This table covers minimum direct gaps for 17 crystals that contain sulfur. The numbers come from calculations. They were run in GPAW with MS2. The geometries were not relaxed in this step. They had been relaxed with PBE before. One column is not computed: the mean atomic mass. It is taken from the formula.

```
crystal,structure,minimum direct gap (eV),mean atomic mass (u)
Pb8Te3Se3S2,Pm,0.95,146.34
Pb2SeS,R-3m,0.50,131.36
Cd8Te3Se3S2,Pm,0.41,98.94
Cd2HgSeS2,P3m1,0.43,94.75
Cd2SeS,P-4m2,1.03,83.96
Cd2SeS,P3m1,1.00,83.96
ZnCd2SeS2,P3m1,0.96,72.22
ZnCdSeS,P3m1,0.97,72.21
ZnSn2S3,P3m1,1.52,66.50
GaCuSeS,Pmm2,0.21,61.08
TaSbS8,P422,0.40,55.92
ZrS2,P4_2/nmc,1.26,51.78
MgZnSeS,P3m1,1.95,50.18
Sr2PtSO6,I4/m,2.01,49.84
LiGaS2,I-42d,3.34,35.20
Mg2ZnS3,Immm,1.98,35.03
CaTiSO2,P4/mmm,1.65,30.40
```

There is an inverse trend here. Where the minimum direct gap is larger, the mean atomic mass is mostly lower. An exception is Cd2SeS (P-4m2) compared with TaSbS8. Its minimum direct gap is larger: 1.03 eV versus 0.40 eV. Its mean atomic mass is higher: 83.96 u versus 55.92 u.